Calculated surface energy and mean nearest-neighbour distance of films with (110) faces

All values in the table are calculated. They cover the surface energy and mean nearest-neighbour distance of 20 films with (110) faces and come from PET-OMat-S runs in UPET.

```
crystal,crystal structure,film,surface energy (J/m²),mean nearest-neighbour distance (Å)
BaS(110),rock salt,6.7 Å,0.70,3.15
HfPdBi(110),I4mm,14.3 Å,0.91,2.82
TeSe(110),P4/mmm,14.3 Å,0.10,2.76
Li3Ag(110),Fm-3m,6.8 Å,0.56,2.71
Ni2AuSn(110),Heusler,8.6 Å,1.01,2.64
CoAu(110),P4/mmm,9.8 Å,1.34,2.64
Mn2AlGa(110),Pmmm,6.5 Å,1.41,2.61
Al3InCu2(110),Fmm2,8.8 Å,0.83,2.54
La2Ni3(110),Cmce,8.8 Å,0.92,2.54
TaAlCo2(110),P4/mmm,9.8 Å,2.25,2.51
NbP(110),I4_1md,3.5 Å,2.04,2.49
NiCu(110),P4/mmm,8.7 Å,2.04,2.48
Si(110),I4_1/amd,11.8 Å,1.08,2.46
TiFe2Si(110),Heusler,6.0 Å,2.58,2.41
CoNiPt(110),I4mm,3.7 Å,2.16,2.41
VNiP(110),half-Heusler,9.5 Å,1.23,2.31
ZnGeP2(110),I-42d,3.9 Å,0.60,2.28
YSc2In2N5(110),I4mm,9.4 Å,0.80,2.25
SiS2(110),I-42d,9.5 Å,0.55,2.09
TiVN2(110),P4/mmm,6.2 Å,0.89,2.03
```

Of these crystals, TiFe2Si(110) has the highest surface energy, at 2.58 J/m², whilst TeSe(110) has the lowest surface energy, at 0.10 J/m². In this table there is no clear relation between surface energy and mean nearest-neighbour distance. Splitting the table, the 3 crystals that contain cobalt give a mean surface energy of 1.92 J/m², the remainder 1.07 J/m².